## The band gap and density of crystals that contain oxygen

In this section we turn to 8 crystals that contain oxygen, whose band gap and density were calculated with TPSSh using VASP and are set out in the table below.

| crystal | structure | band gap (eV) | density (g/cm³) |
|---|---|---|---|
| GaAgO2 | R-3m | 1.478 | 7.212 |
| YInCO | P6_3mc | 1.642 | 6.140 |
| CsNbO3 | P4mm | 2.524 | 5.006 |
| CaInAsO | P6_3mc | 1.421 | 4.752 |
| KNbO3 | P4mm | 2.427 | 4.606 |
| YAlCO | P6_3mc | 1.998 | 4.472 |
| NaNbO3 | P4mm | 2.598 | 4.355 |
| CaAlAsO | P6_3mc | 2.804 | 3.505 |

The band gap and the density tend to run in opposite directions: where the band gap is larger, the density is mostly lower. The tendency does not hold everywhere. Compared with CaInAsO, YInCO has the larger band gap (1.642 eV against 1.421 eV) but a density that is higher, 6.140 g/cm³ against 4.752 g/cm³. The densities range from 3.505 g/cm³ for CaAlAsO up to 7.212 g/cm³ for GaAgO2.